The following table gives calculated volume per atom and extinction coefficient at 193 nm for 9 crystals that contain scandium. The calculations used PBEsol and were carried out with GPAW. The column of mean atomic mass is computed from composition, not from the calculations.

```json
[
  {"crystal": "ScAl2Ag3O6", "structure": "C2/m", "mean atomic mass (u)": 43, "volume per atom (Å³)": 11.802, "extinction coefficient at 193 nm": 0.8},
  {"crystal": "Sc2Ge2O7", "structure": "C2/m", "mean atomic mass (u)": 32, "volume per atom (Å³)": 12.516, "extinction coefficient at 193 nm": 1.0},
  {"crystal": "ScTaSn2O6", "structure": "Fm-3m", "mean atomic mass (u)": 56, "volume per atom (Å³)": 13.156, "extinction coefficient at 193 nm": 2.3},
  {"crystal": "ScAg2SbS4", "structure": "P2/m", "mean atomic mass (u)": 64, "volume per atom (Å³)": 19.409, "extinction coefficient at 193 nm": 1.9},
  {"crystal": "Sc2In2P3F3", "structure": "C2", "mean atomic mass (u)": 47, "volume per atom (Å³)": 19.927, "extinction coefficient at 193 nm": 1.5},
  {"crystal": "ScAg2BiS4", "structure": "P2/m", "mean atomic mass (u)": 75, "volume per atom (Å³)": 19.975, "extinction coefficient at 193 nm": 1.9},
  {"crystal": "ScCuS2", "structure": "I-42d", "mean atomic mass (u)": 43, "volume per atom (Å³)": 20.356, "extinction coefficient at 193 nm": 1.4},
  {"crystal": "Sc2CuAgS4", "structure": "I-4", "mean atomic mass (u)": 49, "volume per atom (Å³)": 21.694, "extinction coefficient at 193 nm": 1.4},
  {"crystal": "Lu3ScSb4", "structure": "Pm-3m", "mean atomic mass (u)": 132, "volume per atom (Å³)": 26.250, "extinction coefficient at 193 nm": 2.1}
]
```

The extinction coefficient at 193 nm ranges from 0.8 for ScAl2Ag3O6 to 2.3 for ScTaSn2O6. A higher extinction coefficient at 193 nm goes, for most of the crystals, with a higher mean atomic mass. One case that departs from this is ScTaSn2O6, whose extinction coefficient at 193 nm of 2.3 exceeds the 1.9 of ScAg2BiS4, while its mean atomic mass of 56 u is lower than the 75 u of ScAg2BiS4.